A computational survey of lattice parameter c and volume per atom in crystals of space group P6_3/mmc

For 6 crystals of space group P6_3/mmc, the lattice parameter c and volume per atom were determined by calculation. The method was LDA and the code was the unnamed code.

| crystal | c (Å) | volume per atom (Å³) |
|---|---|---|
| MnNiSn | 5.275 | 13.716 |
| Mn3Ir | 3.962 | 11.026 |
| MnGaNi | 4.986 | 11.592 |
| MnNiSi | 4.950 | 10.662 |
| Mn3Ga | 4.045 | 10.908 |
| MnNiGe | 5.090 | 11.509 |

Of the crystals considered, MnNiSn has the largest lattice parameter c, at 5.275 Å, whereas Mn3Ir has the smallest, at 3.962 Å. On the whole, the data show a positive tendency, with a larger volume per atom mostly found alongside a larger lattice parameter c.

Comparing MnNiSi with Mn3Ir illustrates a departure from the trend. With a lattice parameter c of 4.950 Å against 3.962 Å, MnNiSi might be expected to follow the pattern, yet its volume per atom of 10.662 Å³ is smaller than the 11.026 Å³ found for Mn3Ir. The series MnNiSi 4.950 Å, MnNiGe 5.090 Å, MnNiSn 5.275 Å differs only in one element, taken from successive rows of the same group, and shows a steady increase in the lattice parameter c.